Here we list band gaps for 10 crystals of space group P3m1. The calculations used PBE and were run in VASP. The mean atomic mass is given by the formula of each crystal. It is not a result of the calculations.

\begin{tabular}{lrr}
\hline
crystal & mean atomic mass (u) & band gap (eV) \\
\hline
GeSb4Te4 & 119 & 0.1 \\
WCl & 110 & 0.0 \\
Sn4AsSe & 105 & 0.0 \\
Sr2BeTe3 & 95 & 1.5 \\
GaIn3Sb2N2 & 86 & 0.0 \\
La3YO6 & 60 & 3.9 \\
Al5InAs6 & 58 & 0.9 \\
Zr2AlN3 & 42 & 0.0 \\
MnF2 & 31 & 3.0 \\
TiAl5 & 30 & 0.0 \\
\hline
\end{tabular}

The mean atomic mass does not follow the band gap in any clear way in these data.

With PBE, calculated band gaps tend to be smaller than measured gaps.